### Results for point defects in crystals that contain magnesium: change in volume per atom and distance to the site's neighbours

The following table gives the change in volume per atom and distance to the site's neighbours of 11 point defects in crystals that contain magnesium. Every value in it was calculated with SevenNet-0 in SevenNet.

```
crystal,crystal structure,defect,change in volume (%),mean distance to neighbours (Å)
MgGeN2,P3m1,"Sn-doped, cell of 36 atoms",1.657,1.98
MgMnMo2N4,P-3m1,25% C,-0.026,2.11
MgZn2CdO4,Pm,25% In,5.206,2.12
MgCuO2,P2_1/m,"In-doped, cell of 32 atoms",-0.112,2.15
Mg2ZnO3,C2/c,"Cu-doped, cell of 36 atoms",-0.154,2.16
Mg4ZnO5,C2/m,8.33% Li,-0.617,2.18
MgZnW2O8,P2,"F-doped, cell of 24 atoms",0.970,2.19
Mg2TeSe,Pmn2_1,"S-doped, cell of 32 atoms",-2.431,2.50
Li2Mg3As2S,P4/mmm,"Ge-doped, cell of 32 atoms",-0.073,2.78
Mg2Ge,antifluorite,"Li-doped, cell of 48 atoms",-0.311,2.79
CeLuMgGe2,Cmmm,12.5% Si,-0.752,2.94
```

If we sort the table by distance to the site's neighbours, Sn-doped MgGeN2 comes at one end with 1.98 Å and CeLuMgGe2 with 12.5% Si at the other with 2.94 Å. On the whole, crystals with a larger distance to the site's neighbours have a smaller change in volume per atom, though the rule is not strict. Compare F-doped MgZnW2O8 and In-doped MgCuO2. The distance to the site's neighbours is 2.19 Å for F-doped MgZnW2O8 and 2.15 Å for In-doped MgCuO2, the change in volume per atom 0.970 % and -0.112 %. Here the crystal with the larger distance to the site's neighbours has the larger change in volume per atom, contrary to the trend. Here is another case that does not fit. Compared with Mg4ZnO5 with 8.33% Li, Ge-doped Li2Mg3As2S has the larger distance to the site's neighbours, 2.78 Å against 2.18 Å, and still its change in volume per atom is larger: -0.073 % as opposed to -0.617 %. Of the crystals in the table, 5 contain oxygen. Their mean distance to the site's neighbours is 2.16 Å, against 2.52 Å for the remaining ones.